### Crystals of space group P3m1 that contain rhenium: density and mean nearest-neighbour distance

The table covers 12 crystals of space group P3m1 that contain rhenium. Their density and mean nearest-neighbour distance were not measured but calculated, using r2SCAN as implemented in VASP. Unlike the other columns, the mean atomic mass came directly from the formula of each crystal.

| crystal | density (g/cm³) | mean atomic mass (u) | mean nearest-neighbour distance (Å) |
|---|---|---|---|
| Re7W3 | 20.28 | 185.50 | 2.718 |
| Ta3Re7 | 19.44 | 184.63 | 2.716 |
| ZrHf3Re8 | 17.11 | 176.36 | 2.731 |
| Zr3HfRe8 | 15.56 | 161.82 | 2.741 |
| Zr3TiRe8 | 14.71 | 150.93 | 2.727 |
| Cr3Re7 | 17.44 | 145.95 | 2.596 |
| V3Re7 | 16.72 | 145.63 | 2.674 |
| ZrTi3Re8 | 14.53 | 143.71 | 2.688 |
| ReWMoSe9 | 5.26 | 98.06 | 2.291 |
| Ta2ReMoP4 | 10.63 | 95.99 | 2.471 |
| ReWMoS9 | 3.87 | 62.88 | 2.152 |
| ReWMoO9 | 6.21 | 50.83 | 1.875 |

At the two ends of the range of density stood Re7W3 with 20.28 g/cm³ and ReWMoS9 with 3.87 g/cm³. Where the density was higher, the mean atomic mass was mostly higher too. An example that did not follow was Cr3Re7 against Zr3HfRe8. The density was 17.44 g/cm³ for Cr3Re7 and 15.56 g/cm³ for Zr3HfRe8, yet the mean atomic mass of Cr3Re7 (145.95 u) was lower than that of Zr3HfRe8 (161.82 u). The volume per atom of Zr3HfRe8 is 17.268 Å³, while that of Cr3Re7 is 13.895 Å³. This is why Zr3HfRe8 ends up less dense than Cr3Re7, even though its atoms are heavier on average. Another exception was found for V3Re7, which had a higher density than Zr3TiRe8 (16.72 g/cm³ and 14.71 g/cm³) but a mean atomic mass that was lower (145.63 u and 150.93 u). Zr3TiRe8 is the less dense of the two although its atoms are heavier. The reason is that they take up more room, with a volume per atom of 17.043 Å³ against 14.460 Å³ for V3Re7.